Below are 6 crystals of 5 elements. For each one, CP2K 2026.2 calculations at the LDA level give the band gap and effective hole mass shown. Before these calculations, another method, PBE+D3(BJ), relaxed the structures.

| crystal | structure | band gap (eV) | hole mass (mₑ) |
|---|---|---|---|
| AlGaIn4Se3S3 | Cm | 1.19 | 0.41 |
| Al2AsPSe4S4 | P2 | 1.14 | 0.84 |
| Al2Ga9InSe3S9 | P31m | 1.14 | 0.35 |
| Al2AsPSe4S4 | P-4 | 1.14 | 0.84 |
| AlGa9In2Se3S9 | P31m | 0.99 | 0.31 |
| Ga6In6TeSe9S2 | P31m | 0.32 | 0.12 |

As the effective hole mass rises, the band gap tends to rise too. Compare Al2AsPSe4S4 (P2) and AlGaIn4Se3S3: the effective hole mass is 0.84 mₑ for Al2AsPSe4S4 (P2) and 0.41 mₑ for AlGaIn4Se3S3, while the band gap is 1.14 eV and 1.19 eV. So Al2AsPSe4S4 (P2) has the larger effective hole mass but a smaller band gap. Expect the band gaps here to be smaller than measured values, as is usual for LDA.